### Table of maximum zone-centre phonon frequency without LO shift, volume per atom, lattice parameter c and lattice parameter b for crystals of space group Pmma that contain molybdenum

The table lists 6 crystals of space group Pmma that contain molybdenum together with their maximum zone-centre phonon frequency without LO shift, volume per atom, lattice parameter c and lattice parameter b, calculated with HSE06 in the unnamed code.

| crystal | max. phonon at Γ, no LO shift (cm⁻¹) | volume per atom (Å³) | c (Å) | b (Å) |
|---|---|---|---|---|
| NiMo | 253.4 | 12.7 | 4.66 | 2.5861 |
| TaMoN2 | 673.3 | 10.2 | 5.04 | 2.9239 |
| IrMo | 226.0 | 14.5 | 4.79 | 2.7404 |
| CoMo | 263.9 | 12.4 | 4.55 | 2.5846 |
| RuMo | 206.1 | 14.3 | 4.70 | 2.8085 |
| PtMo | 229.8 | 14.9 | 4.94 | 2.7122 |

The lattice parameter c and the lattice parameter b tend to rise together across the table. A counterexample is provided by PtMo and RuMo. The lattice parameter c is 4.94 Å for PtMo and 4.70 Å for RuMo, so that of PtMo is larger. The lattice parameter b is 2.7122 Å for PtMo and 2.8085 Å for RuMo, so that of PtMo is smaller. The largest lattice parameter c in the table belongs to TaMoN2, with 5.04 Å, and the smallest to CoMo, with 4.55 Å.